For 7 films that contain selenium we computed the electron affinity, band gap and ionisation energy at the PBEsol+D3(BJ) level in GPAW. The results are given in the following table. All calculations start from structures relaxed with r2SCAN.

```
crystal,crystal structure,film,electron affinity (eV),band gap (eV),ionisation energy (eV)
CdHgSeS(11-20),P3m1,8.5 Å,4.5,1.2,5.78
CdSe(11-20),wurtzite,8.6 Å,4.3,1.6,5.88
LiInSe2(010),Pna2_1,12.6 Å,4.2,1.8,6.03
ZnBeCdSe3(11-20),P3m1,4.0 Å,3.5,2.5,6.05
Zn3SeS2(11-20),P3m1,3.9 Å,3.3,2.7,6.02
Zn2TeSe(11-20),P3m1,4.2 Å,3.1,2.7,5.83
MgBeSe2(11-20),P3m1,9.7 Å,3.0,2.9,5.83
```

For the band gap, the range runs from 1.2 eV for CdHgSeS(11-20) up to 2.9 eV for MgBeSe2(11-20). On the whole, the band gap goes down as the electron affinity goes up: where the electron affinity is larger, the band gap is mostly smaller. The mean band gap is 1.8 eV for the group of 3 crystals that contain cadmium, against 2.5 eV outside that group.